The table lists defect formation energy and gap between filled and empty levels for 6 point defects in crystals that contain oxygen. All values are calculated with PBEsol in Quantum ESPRESSO.

```
crystal     crystal structure                                             defect  defect formation energy (eV)  gap between filled and empty levels (eV)
Zr3HfO8                  Pmm2  Hf-on-Zr antisite (site 2 of 2), cell of 24 atoms                         -0.30                                     4.184
ZrTi2GeO8                  Pm          O vacancy (site 7 of 8), cell of 23 atoms                          6.10                                     0.532
SiO2                   rutile                        O vacancy, cell of 23 atoms                          2.33                                     3.669
Ba2SrHf3O9               Cmmm          O vacancy (site 3 of 4), cell of 29 atoms                          6.64                                     0.382
Cu7AgO4                  C2/m  Ag-on-Cu antisite (site 4 of 4), cell of 36 atoms                          0.67                                     0.517
MgZnO2                     Cm         Mg vacancy (site 2 of 3), cell of 35 atoms                          8.41                                     0.000
```

On the whole, the higher the defect formation energy, the smaller the gap between filled and empty levels. An exception is the O vacancy in ZrTi2GeO8: its defect formation energy is higher than that of the Ag-on-Cu antisite in Cu7AgO4 (6.10 eV against 0.67 eV), yet its gap between filled and empty levels is larger (0.532 eV against 0.517 eV).